The table below lists 8 crystals of two elements with their Fermi velocity and density of states near the Fermi level. All values were calculated with PBE in GPAW 26.7.0. The structures used here come from an earlier relaxation with PBEsol.

| crystal | structure | mean Fermi velocity (×10⁵ m/s) | DOS within 0.2 eV of the Fermi level (states/eV per atom) |
|---|---|---|---|
| InAg3 | Cu3Au type | 12.681 | 0.3 |
| Al3Cu | P-3m1 | 10.055 | 0.3 |
| GaP | NiAs type | 7.625 | 0.4 |
| PdTe2 | CdI2 type | 6.652 | 0.5 |
| FeMo | Cmme | 4.435 | 0.8 |
| CoCu3 | Pmm2 | 2.925 | 0.8 |
| FeCo | I4_1/amd | 2.520 | 1.1 |
| NiPd | R-3m | 2.973 | 1.5 |

In most cases, the crystal with the higher density of states near the Fermi level has the lower Fermi velocity. NiPd and CoCu3 go against this tendency. With a density of states near the Fermi level of 1.5 states/eV per atom, NiPd is above CoCu3 (0.8 states/eV per atom), while the Fermi velocity of NiPd, 2.973 ×10⁵ m/s, is higher than that of CoCu3, 2.925 ×10⁵ m/s.